Table of formation energy, minimum direct gap and volume per atom for crystals that contain silicon

The table below gives the formation energy, minimum direct gap and volume per atom of 6 crystals that contain silicon, calculated with SCAN in VASP. The column of mean atomic mass follows directly from each formula rather than from the calculations.

```
crystal      structure  mean atomic mass (u)  formation energy (eV/atom)  minimum direct gap (eV)  volume per atom (Å³)
SiO2          fluorite                    20                     -1.7704                    2.625                   7.7
SiC3             P-4m2                    16                      0.3993                    2.271                   7.9
SiC        zinc blende                    20                     -0.3385                    5.066                  10.3
Si3GeSnC3           C2                    39                      0.2552                    0.653                  13.8
Si4Ge5Sn         I-4m2                    59                      0.0693                    0.418                  22.6
Si3Ge5Sn2        I-4m2                    68                      0.0858                    0.285                  24.0
```

The largest volume per atom in the table belongs to Si3Ge5Sn2, at 24.0 Å³, and the smallest to SiO2, at 7.7 Å³. The mean atomic masses and volumes per atom broadly rise together: crystals with a higher mean atomic mass mostly show a larger volume per atom. One departure from the tendency involves SiO2 and SiC3. Although SiO2 has the higher mean atomic mass of the two, at 20 u against 16 u, its volume per atom of 7.7 Å³ is smaller than the 7.9 Å³ of SiC3.